Net spin moment per atom and volume per atom for a set of crystals of four elements

Below are the net spin moment per atom and volume per atom of 7 crystals of four elements. All values come from PBE+U calculations run in VASP 6.6.1.

| crystal | structure | net moment per atom (μB) | volume per atom (Å³) |
|---|---|---|---|
| Ba5VSn4O15 | Cmmm | 0.04 | 14.2 |
| BaV2Ge2O8 | P-3m1 | 0.31 | 18.4 |
| Rb2NaMnF6 | I4/mmm | 0.40 | 16.1 |
| MgCrCoO4 | Pnma | 0.43 | 9.3 |
| SrSc2NiO5 | I4/mcm | 0.22 | 11.7 |
| KAlCoF6 | Imma | 0.00 | 14.5 |
| CoNi3Sb4O12 | P-1 | 0.05 | 11.9 |

The net spin moment per atom is largest for MgCrCoO4 (0.43 μB) and smallest for KAlCoF6 (0.00 μB). The volume per atom does not follow the net spin moment per atom in any obvious way here.